## Calculated volume per atom and formation energy of crystals of two elements

For 10 crystals of two elements, the volume per atom and formation energy were computed with optB88-vdW, using CP2K 2026.2. The results are given in the table. Keep in mind that the mean atomic mass is taken from the formula and is not an outcome of the calculations.

```
crystal	volume per atom (Å³)	mean atomic mass (u)	formation energy (eV/atom)
Ta4W3 (R-3m)	17.71	182.19	0.30
Zr5Nb (Pmmm)	22.34	91.50	0.10
SiGe (wurtzite)	22.17	50.36	0.06
TaAu2 (I4/mmm)	17.64	191.63	-0.01
LiIn (R-3m)	22.12	60.88	-0.19
Sr2Pb3 (P4/mbm)	36.39	159.37	-0.50
Al2Ru (Fddd)	14.13	51.68	-0.69
HfSe2 (Pa-3)	24.11	112.14	-1.12
ZrI4 (P2/c)	41.89	119.76	-1.39
LiCl (I4/mmm)	19.92	21.20	-2.03
```

Of all the crystals listed, ZrI4 has the largest volume per atom, at 41.89 Å³. The smallest value belongs to Al2Ru, at 14.13 Å³. The formation energy and the volume per atom do not appear to be related in any clear way for these crystals.